The Young's modulus, minimum optical phonon frequency, bulk modulus and formation energy in the following table were computed in UPET with PET-OMat-S, for 20 crystals that contain silicon.

```
crystal              Young's modulus (GPa)  min. optical phonon at Γ (cm⁻¹)  bulk modulus (GPa)  formation energy (eV/atom)
SrAlCdSi2 (P3m1)                      43.6                               63               45.51                      −0.118
Li6Si2B (P-62m)                       63.5                             −101               49.77                       0.044
CdSiAs2 (R3m)                         39.4                               50               50.52                       0.041
Si6Ge5Sn (P3m1)                      111.5                               40               67.79                       0.063
Ce4MnFe3Si4 (P-4m2)                   75.4                               22               80.32                      −0.589
Si2GeC (P-4m2)                       135.0                              155              113.75                       0.285
Ti2ZnSi (Pmmm)                       119.9                              121              123.95                      −0.421
CrIr3Si4 (R3)                        126.8                               84              132.53                      −0.479
Ti3VSi8 (Cm)                         222.4                              148              135.56                      −0.490
FeNiSi4 (R-3m)                       118.8                               94              144.43                      −0.350
HfTaSi (P3_212)                      189.4                               59              153.82                      −0.305
V2CoNi2Si4 (P3m1)                    132.2                              106              155.99                      −0.209
Si2SnC5 (P3m1)                       219.4                               76              165.01                       0.807
TiCoNi2Si2 (Pmc2_1)                  136.2                              101              170.63                      −0.576
HfW2Si6 (C2/m)                       306.3                              113              172.45                      −0.317
Ta2VSi6 (C222)                       311.4                              119              179.72                      −0.458
NiPd3Pt2Si3 (Pm)                     124.5                               53              182.06                      −0.623
TiPt6Si2 (P-6)                       120.7                               51              201.59                      −0.648
Si6GeC7 (R3m)                        411.6                              104              202.47                      −0.165
Ru3WSi2 (P4/mmm)                     323.3                               77              264.61                      −0.443
```

There is a general tendency for the bulk modulus and the Young's modulus to rise together, though not in every case. This does not hold for TiPt6Si2 and Ti3VSi8. Although TiPt6Si2 has a higher bulk modulus, 201.59 GPa against 135.56 GPa, its Young's modulus of 120.7 GPa is lower than the 222.4 GPa of Ti3VSi8. Of NiPd3Pt2Si3 and HfTaSi, NiPd3Pt2Si3 has the higher bulk modulus, 182.06 GPa to 153.82 GPa, and still its Young's modulus (124.5 GPa) is lower than that of HfTaSi (189.4 GPa). So this pair breaks the tendency too. TiPt6Si2 and Si6GeC7 are a useful pair here: almost the same bulk modulus (201.59 GPa versus 202.47 GPa), but a clearly different Young's modulus (120.7 GPa versus 411.6 GPa). Of all the crystals here, Si6GeC7 has the highest Young's modulus (411.6 GPa), while CdSiAs2 has the lowest (39.4 GPa). The 3 crystals that contain carbon have a mean Young's modulus of 255.3 GPa, the others one of 150.9 GPa. The table lists imaginary phonon frequencies as negative numbers. Any such entry shows that the crystal is not stable in the structure used.